Films with (11-20) faces: mean nearest-neighbour distance and net spin moment per atom

Calculations with PBEsol in VASP 6.6.1 supply the mean nearest-neighbour distance and net spin moment per atom of 11 films with (11-20) faces, and these values make up the table below.

```
crystal,crystal structure,film,mean nearest-neighbour distance (Å),net moment per atom (μB)
SrEuAsI(11-20),R3m,4.5 Å,2.941,1.750
RbGdS2(11-20),R-3m,8.1 Å,2.794,1.750
MnCdTe2(11-20),P3m1,9.0 Å,2.689,1.250
MnSiSb2(11-20),P3m1,8.1 Å,2.540,0.748
MnAlPt(11-20),P6_3/mmc,8.6 Å,2.530,1.193
NiPd(11-20),R-3m,8.0 Å,2.486,0.558
NiPt(11-20),WC type,6.7 Å,2.469,0.550
AlCo(11-20),WC type,6.8 Å,2.377,0.337
CoCu(11-20),R-3m,4.9 Å,2.362,0.856
CoNiPt2Si2(11-20),R3m,5.7 Å,2.286,0.127
GdY2N3(11-20),P-3m1,3.4 Å,2.151,1.167
```

Grouping the table, we obtain a mean net spin moment per atom of 0.412 μB for the 3 crystals that contain nickel and of 1.131 μB for all others. In most cases, the crystals whose net spin moment per atom is larger are also those whose mean nearest-neighbour distance is larger. The tendency does not hold in every case. Compare GdY2N3(11-20) and NiPt(11-20): the former has the larger net spin moment per atom (1.167 μB against 0.550 μB), but its mean nearest-neighbour distance is smaller (2.151 Å against 2.469 Å).